The table below lists density of states near the Fermi level and defect formation energy for 18 point defects in crystals that contain tantalum. All values were calculated with r2SCAN in VASP.

\begin{tabular}{lrrrr}
\hline
crystal & crystal structure & defect & DOS within 0.4 eV of the Fermi level (states/eV per atom) & defect formation energy (eV) \\
\hline
TiTa2C3 & Immm & H interstitial, cell of 31 atoms & 0.275 & 1.956 \\
Ta8W & I4/mmm & Ta vacancy (8-fold site), cell of 26 atoms & 1.136 & 3.084 \\
Ta4GeC3 & P-43m & Ta vacancy, cell of 63 atoms & 0.399 & 3.863 \\
Ta2C & CdI2 type & B interstitial, cell of 28 atoms & 0.260 & 0.086 \\
TaW2C3 & P-6m2 & C vacancy (next to 6 W), cell of 23 atoms & 0.308 & 2.148 \\
TaMoN2 & P-6 & Ta vacancy (3-fold site), cell of 35 atoms & 0.400 & 2.151 \\
TaV2 & cubic Laves & H interstitial, cell of 25 atoms & 1.230 & -0.782 \\
TaNbP2 & Cm & P vacancy (site 4 of 6), cell of 35 atoms & 0.280 & 4.400 \\
Ti3Ta3Cu2Ru4 & P-3m1 & Ti vacancy (8-fold site), cell of 35 atoms & 0.481 & 2.509 \\
TaNbN2 & P-3m1 & N interstitial, cell of 37 atoms & 0.321 & 2.796 \\
TaAl10W & P312 & Ta-on-Al antisite (site 2 of 5), cell of 36 atoms & 0.226 & -0.444 \\
ZrTaIr2Si2 & Pmn2\_1 & Zr vacancy, cell of 23 atoms & 0.514 & 4.153 \\
Ta2CN & Cmc2\_1 & C-on-N antisite, cell of 32 atoms & 0.530 & 2.250 \\
TaNb3AsP3 & Cm & P vacancy (site 3 of 3), cell of 23 atoms & 0.361 & 4.519 \\
Ti2TaNbAl12 & Pmmm & Al vacancy (site 1 of 6), cell of 31 atoms & 0.412 & 2.573 \\
TaC & NiAs type & C vacancy, cell of 35 atoms & 0.413 & 1.564 \\
Ta2NbN3 & P3 & Nb vacancy (6-fold site), cell of 35 atoms & 0.191 & 3.983 \\
ZrTaC2 & R-3m & Ta vacancy, cell of 27 atoms & 0.219 & 6.352 \\
\hline
\end{tabular}

We find no clear connection between the density of states near the Fermi level and the defect formation energy in this set. Among these crystals, the H interstitial in TaV2 has the highest density of states near the Fermi level (1.230 states/eV per atom) and the Nb vacancy in Ta2NbN3 the lowest (0.191 states/eV per atom).

Energies are given for neutral defects, where atoms are exchanged with the pure elements.